### Crystals of space group C2/m: maximum zone-centre phonon frequency without LO shift, bulk modulus and Debye temperature

Calculations with PET-OMat-S in UPET give the maximum zone-centre phonon frequency without LO shift, bulk modulus and Debye temperature of the 8 crystals of space group C2/m shown in the table.

\begin{tabular}{lrrr}
\hline
crystal & max. phonon at Γ, no LO shift (cm⁻¹) & bulk modulus (GPa) & elastic Debye temperature (K) \\
\hline
In2Ag3Bi2 & 139.6 & 50.50 & 115 \\
Sn3Se2S & 190.2 & 49.89 & 223 \\
Al3Rh2Ir & 340.4 & 201.38 & 432 \\
Y3Sc4N7 & 599.6 & 169.03 & 713 \\
Sc5ZrN6 & 613.2 & 204.26 & 837 \\
NaLiGa8 & 237.0 & 39.26 & 207 \\
Hf2Ti3CN4 & 698.1 & 250.15 & 619 \\
FeNi6 & 285.4 & 169.69 & 483 \\
\hline
\end{tabular}

Debye temperature and maximum zone-centre phonon frequency without LO shift tend to rise together, a higher Debye temperature mostly going with a higher maximum zone-centre phonon frequency without LO shift. The tendency does not hold for Sn3Se2S and NaLiGa8: the Debye temperature of Sn3Se2S is higher (223 K against 207 K), while its maximum zone-centre phonon frequency without LO shift is lower (190.2 cm⁻¹ against 237.0 cm⁻¹). Crystals that contain nitrogen, 3 in number, average a Debye temperature of 723 K, the others 292 K. Sc5ZrN6 has the highest Debye temperature in the table, at 837 K, and In2Ag3Bi2 the lowest, at 115 K.